# Calculated volumes per atom of crystals of two elements

The table lists the calculated volumes per atom of 12 crystals of two elements, obtained at the PBE level with VASP. The average atomic mass came from the formula alone, not from the calculations.

\begin{tabular}{lrrr}
\hline
crystal & structure & mean atomic mass (u) & volume per atom (Å³) \\
\hline
AlH3 & Cmcm & 7.5 & 9.982 \\
InTe & I4/mcm & 121.2 & 33.655 \\
Fe3N4 & Fd-3m & 31.9 & 8.970 \\
IrRu4 & P-3m1 & 119.3 & 13.914 \\
AlGa3 & P4/mmm & 59.0 & 18.186 \\
CrMo2 & P-3m1 & 81.3 & 14.873 \\
Al3Ni & I4/mmm & 34.9 & 14.257 \\
ZrH & P4\_2/mmc & 46.1 & 13.101 \\
Pt7Si4 & P-6m2 & 134.4 & 15.913 \\
TaCr2 & P6\_3/mmc & 95.0 & 13.882 \\
In6Se7 & P2\_1/m & 95.5 & 27.211 \\
Cu3Au7 & C2 & 156.9 & 16.431 \\
\hline
\end{tabular}

Broadly, the crystals with the larger volumes per atom were also those with the higher mean atomic masses. A counterexample came from AlGa3 and IrRu4: with 18.186 Å³ the volume per atom of AlGa3 was larger than the 13.914 Å³ of IrRu4, but its mean atomic mass of 59.0 u was lower than 119.3 u. The expected order also failed to hold for In6Se7 and Pt7Si4. It was In6Se7 that had the larger volume per atom, 27.211 Å³ against 15.913 Å³, but the mean atomic mass of In6Se7 was lower, 95.5 u against 134.4 u for Pt7Si4.